### Density of states near the Fermi level and Fermi velocity across a set of crystals that contain nickel

Below, density of states near the Fermi level and Fermi velocity for 7 crystals that contain nickel. All of it was calculated in GPAW 26.7.0 at the PW91 level. The crystal structures were relaxed beforehand with PBEsol, a different method from the one used here.

```
crystal   structure  DOS within 0.2 eV of the Fermi level (states/eV per atom)  mean Fermi velocity (×10⁵ m/s)
MnNi2Sn     Heusler                                                       0.65                            4.46
NiAgAsCl        R3m                                                       0.66                            2.79
NiAs      NiAs type                                                       0.56                            5.45
NiSe      NiAs type                                                       0.62                            4.48
MnFeNi         P3m1                                                       1.26                            2.83
ZnNiSn2       P-3m1                                                       0.39                            8.87
NiRu3          Pmmm                                                       1.21                            3.79
```

On the whole, the crystals with a higher Fermi velocity are the ones with a lower density of states near the Fermi level. MnFeNi breaks this: its Fermi velocity is higher than that of NiAgAsCl, 2.83 ×10⁵ m/s against 2.79 ×10⁵ m/s, yet its density of states near the Fermi level is higher, 1.26 states/eV per atom against 0.66 states/eV per atom. The highest density of states near the Fermi level belongs to MnFeNi, at 1.26 states/eV per atom, and the lowest density of states near the Fermi level to ZnNiSn2, at 0.39 states/eV per atom.